## Calculated minimum optical phonon frequency and density for crystals of three elements

Below are minimum optical phonon frequency and density for 6 crystals of three elements. Every value is a calculated result. The calculations used PET-OMat-S and were run in UPET 0.3.1.

| crystal | structure | min. optical phonon at Γ (cm⁻¹) | density (g/cm³) |
|---|---|---|---|
| Ge6Se5S | C2/m | -114 | 5.35 |
| MgHgTe2 | R3m | 27 | 5.59 |
| CuSbTe2 | R-3m | 30 | 7.05 |
| Co3PtSi4 | P4mm | 87 | 8.20 |
| GaNiCu | P3m1 | 100 | 8.40 |
| TaSiC2 | P-4m2 | 202 | 7.81 |

- The highest minimum optical phonon frequency in the table is that of TaSiC2, 202 cm⁻¹. The lowest is that of Ge6Se5S, -114 cm⁻¹.
- As a rule, the density is higher in crystals whose minimum optical phonon frequency is higher.
- The tendency does not hold for every pair. For TaSiC2, the minimum optical phonon frequency is higher than for Co3PtSi4 (202 cm⁻¹ and 87 cm⁻¹), but the density is lower (7.81 g/cm³ and 8.20 g/cm³).

Read negative phonon frequencies as imaginary frequencies. Their presence shows that the structure is not stable in the form calculated.